# Calculated electronic permittivity and band gap for crystals that contain silicon

For 7 crystals that contain silicon we calculated the electronic permittivity and band gap with PBEsol+D3(BJ) in Quantum ESPRESSO, and the table collects those values. Before these calculations, the crystal structures had already been relaxed with PBEsol. You get the mean atomic mass straight from the formula, so it isn't a calculated result.

\begin{tabular}{lrrr}
\hline
crystal & mean atomic mass (u) & electronic relative permittivity & band gap (eV) \\
\hline
SiO2 (I4\_1/amd) & 20.0 & 3.271 & 6.06 \\
SiO2 (rutile) & 20.0 & 3.482 & 5.35 \\
SiO2 (fluorite) & 20.0 & 4.367 & 1.91 \\
SiO2 (P3\_221) & 20.0 & 2.489 & 5.73 \\
SiO2 (P3\_121) & 20.0 & 2.488 & 5.72 \\
Si3N4 (P6\_3/m) & 20.0 & 4.311 & 4.18 \\
Ge2SiN4 (I-42d) & 32.8 & 5.367 & 2.60 \\
\hline
\end{tabular}

Now compare electronic permittivity with band gap: crystals with a higher electronic permittivity mostly have a smaller band gap. Against the trend, SiO2 (I4_1/amd) has a higher electronic permittivity than SiO2 (P3_121), 3.271 against 2.488, and a band gap that is larger, 6.06 eV against 5.72 eV.